### Films with (100) faces that contain oxygen, calculated electron affinity and band gap

The table lists 6 films with (100) faces that contain oxygen with their electron affinity and band gap, calculated with r2SCAN in GPAW. Relaxation of the structures had been done with LDA in advance.

\begin{tabular}{lrrrr}
\hline
crystal & crystal structure & film & electron affinity (eV) & band gap (eV) \\
\hline
AlGa3O6(100) & – & 12 Å, Al at the surface & 3.511 & 3.51 \\
Ga3InO6(100) & – & 12 Å, In at the surface & 3.964 & 2.89 \\
HfO2(100) & – & 9 Å, Hf at the surface & 1.453 & 3.78 \\
ZrTiO4(100) & I-4m2 & 7.7 Å & 3.516 & 3.50 \\
Hf3Sn2O10(100) & – & 9 Å, Sn at the surface & 4.623 & 0.96 \\
Ga2O3(100) & – & 12 Å, Ga at the surface & 4.225 & 3.11 \\
\hline
\end{tabular}

Where the band gap is larger, the electron affinity is mostly smaller. An exception is Ga2O3(100): its band gap is larger than that of Ga3InO6(100) (3.11 eV against 2.89 eV), yet its electron affinity is larger (4.225 eV against 3.964 eV). The band gap of HfO2(100), 3.78 eV, is the largest band gap in the table. At the other end stands Hf3Sn2O10(100) with 0.96 eV.